The following 11 films with (11-20) faces that contain lead are listed with their surface energy and band gap, as calculated in the unnamed plane-wave code with PBE.

```
crystal             crystal structure    film  surface energy (J/m²)  band gap (eV)
CdPbTe2(11-20)                   R-3m   9.0 Å                   0.15          0.763
SnPb4Te2Se3(11-20)                R3m   8.9 Å                   0.21          0.972
Pb4TeSeS2(11-20)                  R3m   8.8 Å                   0.22          1.272
CdPbSeS(11-20)                    R3m   4.2 Å                   0.23          1.931
SrPbCl4(11-20)                   R-3m   7.5 Å                   0.23          3.489
Sn4PbTe2S3(11-20)                 R3m   6.5 Å                   0.30          0.513
Pb4SeS3(11-20)                   R-3m  10.7 Å                   0.43          0.241
SiGe2Pb(11-20)                    R3m   6.3 Å                   0.45          0.000
MgPb(11-20)                      R-3m   8.9 Å                   0.50          0.000
GePb4C3(11-20)                   P3m1   3.9 Å                   0.51          0.659
Si9Pb(11-20)                      R3m   7.9 Å                   1.12          0.000
```

In most cases, the higher the surface energy, the smaller the band gap. Compare SrPbCl4(11-20) and CdPbTe2(11-20): surface energy 0.23 J/m² against 0.15 J/m², band gap 3.489 eV against 0.763 eV. Here the higher surface energy comes with a band gap that is larger. Surface energy: maximum 1.12 J/m² (Si9Pb(11-20)), minimum 0.15 J/m² (CdPbTe2(11-20)). Mean surface energy: 0.22 J/m² for the 4 crystals that contain tellurium, 0.50 J/m² for the rest.